### Gap between filled and empty levels and substitution energy of point defects in crystals that contain rubidium from calculation

The gap between filled and empty levels and substitution energy in this table belong to 11 point defects in crystals that contain rubidium and result from calculations with PBE in VASP 6.6.1.

| crystal | crystal structure | defect | gap between filled and empty levels (eV) | substitution energy (eV) |
|---|---|---|---|---|
| RbZn4As3 | P4/mmm | Sr-doped, cell of 32 atoms | 0.000 | −0.283 |
| Rb2TeS | P3 | Br-doped, cell of 36 atoms | 0.000 | −1.256 |
| RbKH2 | R-3m | Ba-doped, cell of 28 atoms | 0.000 | 0.348 |
| RbAlF4 | P4/mbm | Cd-doped, cell of 24 atoms | 0.152 | 8.455 |
| RbHfCuN2 | P-4m2 | Ag-doped, cell of 30 atoms | 0.153 | 1.372 |
| Rb2TiCl6 | Fm-3m | Sb-doped, cell of 36 atoms | 0.208 | 4.298 |
| RbLaAl2As2 | Pm | Sb-doped, cell of 24 atoms | 0.302 | 0.420 |
| CsRbCl2O6 | R3m | Se-doped, cell of 30 atoms | 0.748 | −1.473 |
| RbNaH2O2 | Pm | Cs-doped, cell of 36 atoms | 2.504 | 0.091 |
| RbF | rock salt | Cs-doped, cell of 32 atoms | 5.362 | 0.101 |
| Rb2KGaF6 | Fm-3m | Na-doped, cell of 40 atoms | 5.805 | 0.101 |

Knowing the substitution energy of a crystal here tells you little about its gap between filled and empty levels. Averaged over the 3 crystals that contain fluorine, the gap between filled and empty levels comes to 3.773 eV. The other crystals give a mean of 0.489 eV.